## Maximum shift of a host atom and maximum gap near the Fermi level of point defects in crystals that contain manganese: calculated values

The values in the table are the maximum shift of a host atom and maximum gap near the Fermi level of 10 point defects in crystals that contain manganese, each calculated with PBE in the unnamed code.

<table>
<tr><th>crystal</th><th>crystal structure</th><th>defect</th><th>max. shift of a host atom (Å)</th><th>max. gap near the Fermi level (eV)</th></tr>
<tr><td>MnO</td><td>R-3m</td><td>Mn vacancy, +4.5% biaxial strain in the (0001) plane, cell of 31 atoms</td><td>0.5</td><td>0.29</td></tr>
<tr><td>Ba2MnO3</td><td>C2/c</td><td>O interstitial, cell of 25 atoms</td><td>1.0</td><td>0.37</td></tr>
<tr><td>MnNiO3</td><td>R-3</td><td>O interstitial, cell of 41 atoms</td><td>0.7</td><td>0.66</td></tr>
<tr><td>MnAlO3</td><td>P-1</td><td>O vacancy (site 3 of 3), cell of 29 atoms</td><td>0.2</td><td>0.67</td></tr>
<tr><td>Li2MgMn3O8</td><td>R-3m</td><td>H interstitial, cell of 29 atoms</td><td>1.0</td><td>0.83</td></tr>
<tr><td>Li2Mn3CdO8</td><td>R-3m</td><td>Li vacancy, cell of 27 atoms</td><td>1.4</td><td>0.86</td></tr>
<tr><td>MnS</td><td>Cmc2_1</td><td>S vacancy, cell of 31 atoms</td><td>0.4</td><td>1.10</td></tr>
<tr><td>Cs2MnTe2</td><td>Ibam</td><td>H interstitial, cell of 31 atoms</td><td>0.3</td><td>1.38</td></tr>
<tr><td>Na4Li2MnCl8</td><td>I4/mmm</td><td>Na vacancy, cell of 29 atoms</td><td>0.4</td><td>1.61</td></tr>
<tr><td>MnCO3</td><td>R-3c</td><td>O interstitial, cell of 41 atoms</td><td>0.7</td><td>1.84</td></tr>
</table>

The maximum gaps near the Fermi level did not follow the maximum shifts of a host atom in any evident way. Among the 7 crystals that contain oxygen, the maximum gap near the Fermi level averaged 0.79 eV, against 1.36 eV among the rest.